For 13 crystals that contain zirconium, the effective electron mass and minimum direct gap were calculated at the PBE+U level using SIESTA. The results are collected in the following table. These calculations start from structures relaxed with PBE. The mean atomic mass column is derived from the formula of each crystal, not calculated.

```
crystal     structure  mean atomic mass (u)  electron mass (mₑ)  minimum direct gap (eV)
ZrO2         P4_2/nmc                    41               0.800                     4.04
ZrHfGe2O8       I-4m2                    45               0.497                     4.02
Zr2TiSiO8         I-4                    32               2.829                     3.68
ZrHfTi2O8          Pm                    41               1.028                     3.67
Sr2CaZr2O7       I4mm                    42               0.531                     3.37
ZrTi2Pb3O9       Cmm2                    64               0.351                     2.93
ZrTiPb2O6        Pmm2                    65               0.335                     2.85
ZrTi2Pb3O9         Pm                    64               0.347                     2.73
Zr2HfSiO8        Cmm2                    43               0.966                     2.42
ZrTiPb2O6        Amm2                    65               0.331                     2.28
ZrSnPb2O6        Pmm2                    72               0.456                     1.99
Zr2HfGeO8        Imm2                    47               0.625                     1.96
ZrGeO4         Pmn2_1                    38               0.370                     1.59
```

As a rule, though not without exception, a crystal with a higher mean atomic mass has a smaller effective electron mass. An exception: Zr2HfSiO8 has a higher mean atomic mass than ZrGeO4 (43 u and 38 u), but the effective electron mass of Zr2HfSiO8, 0.966 mₑ, is larger than that of ZrGeO4, 0.370 mₑ. For the 5 entries that contain lead, the effective electron mass averages 0.364 mₑ. For all other entries it averages 0.956 mₑ. Reading down the effective electron mass column, the largest value is that of Zr2TiSiO8, 2.829 mₑ, and the smallest value is that of ZrTiPb2O6 (Amm2), 0.331 mₑ.